## Computed formation energy, volume per atom, lattice parameter c and lattice parameter b for crystals of space group Cmmm that contain carbon

The table that follows gathers 7 crystals of space group Cmmm that contain carbon together with their formation energy, volume per atom, lattice parameter c and lattice parameter b. The values are not measured but calculated, with HSE06 as implemented in the unnamed plane-wave code.

```
crystal	formation energy (eV/atom)	volume per atom (Å³)	c (Å)	b (Å)
Zr4C3O	-1.5087	12.653	3.289	9.302
Zr3NbC4	-0.9559	12.357	3.269	9.235
Zr3TaC4	-0.9903	12.337	3.267	9.231
Hf4C3O	-1.4919	12.303	3.259	9.216
Zr3VC4	-0.7851	11.798	3.226	9.075
Ti4C3O	-1.4886	9.856	3.022	8.570
V4C3O	-0.9117	8.828	2.941	8.279
```

If I sort the crystals by lattice parameter c, they stand in exactly the same order as when sorted by lattice parameter b, without a single exception.